Calculated band gaps for crystals of space group Cm

This table covers 12 crystals of space group Cm. It shows band gaps. These were computed with LDA, using GPAW. The crystal structures were relaxed beforehand with rev-vdW-DF2. The mean atomic mass is not a calculated result. It follows from the formula.

```
crystal        band gap (eV)  mean atomic mass (u)
AlB2N3                   2.5                    15
ZnSnO2                   1.6                    54
ZnGeSn2O4                1.1                    55
Ge8Se7S                  0.7                    73
Bi2Sb2Te3SeS2            0.5                   119
Bi2Sb2TeSe3S2            0.4                   109
GeSb2Te3Se               0.2                   111
GeSn3S4                  0.2                    70
GaAsTeSe2                0.0                    86
Mo3SnTe6Se2              0.0                   111
Re4Te7S                  0.0                   139
ReMoTe4                  0.0                   132
```

Compare mean atomic mass and band gap. In most cases, the crystal with the higher mean atomic mass has the smaller band gap. The tendency does not hold for Bi2Sb2Te3SeS2 and GaAsTeSe2. The mean atomic mass is 119 u for Bi2Sb2Te3SeS2 and 86 u for GaAsTeSe2. The band gap is 0.5 eV for Bi2Sb2Te3SeS2 and 0.0 eV for GaAsTeSe2, so larger for Bi2Sb2Te3SeS2. Group the crystals. 7 of them contain tellurium, with a mean band gap of 0.2 eV. The others give a mean of 1.2 eV.

Keep in mind that some of these crystals exist only on paper. The calculations do not show which ones can be made.